**Calculated change in volume per atom, distance to the site's neighbours and substitution energy of point defects in crystals that contain silicon**

For 11 point defects in crystals that contain silicon, the change in volume per atom, distance to the site's neighbours and substitution energy were calculated with PET-OMAD-S using UPET. The results are tabulated below.

\begin{tabular}{lrrrrr}
\hline
crystal & crystal structure & defect & change in volume (\%) & mean distance to neighbours (Å) & substitution energy (eV) \\
\hline
Ta2Si & I4/mcm & Hf-doped, cell of 24 atoms & 0.81 & 3.0231 & -0.23 \\
SiGe2Sn & Pm & In-doped, cell of 24 atoms & 2.37 & 2.5764 & 0.37 \\
SiC & Imm2 & N-doped, +2.25\% biaxial strain in the (110) plane, cell of 32 atoms & -0.34 & 1.9437 & -1.38 \\
Mg2Si2AsP3 & C2 & Sb-doped, cell of 64 atoms & 0.73 & 2.6332 & 0.74 \\
Mg2Si & antifluorite & Ga-doped, cell of 24 atoms & -1.01 & 2.6619 & 0.68 \\
Si7Ge & Pm & P-doped, cell of 32 atoms & -0.94 & 2.3282 & -0.05 \\
Si3Ge & C2/m & Ga-doped, cell of 32 atoms & 0.11 & 2.3878 & 0.18 \\
SiGe & R3m & B-doped, cell of 30 atoms & -3.09 & 2.0835 & 0.50 \\
Si5Ge3 & R3m & Sb-doped, cell of 32 atoms & 1.62 & 2.5774 & 0.85 \\
BaSrSi4 & P2/m & K-doped, cell of 24 atoms & 0.08 & 3.2261 & 1.23 \\
Si4GeC3 & P-43m & N-doped, cell of 32 atoms & -5.72 & 1.9119 & -4.30 \\
\hline
\end{tabular}

The substitution energy mostly rose with the distance to the site's neighbours across the table. An exception appeared between Hf-doped Ta2Si and B-doped SiGe. The distance to the site's neighbours was 3.0231 Å for Hf-doped Ta2Si and 2.0835 Å for B-doped SiGe, but the substitution energy was -0.23 eV and 0.50 eV, so the substitution energy of Hf-doped Ta2Si was lower. A further departure was recorded for Ga-doped Mg2Si relative to Sb-doped Si5Ge3. Its distance to the site's neighbours was larger (2.6619 Å against 2.5774 Å), and its substitution energy was nevertheless lower (0.68 eV against 0.85 eV). Of all entries, K-doped BaSrSi4 gave the highest substitution energy (1.23 eV) and N-doped Si4GeC3 the lowest (-4.30 eV). N-doped SiC and N-doped Si4GeC3 had nearly the same distance to the site's neighbours (1.9437 Å and 1.9119 Å) but clearly different substitution energies (-1.38 eV and -4.30 eV). The defect energies assumed neutral defects and exchange of atoms with the pure elements.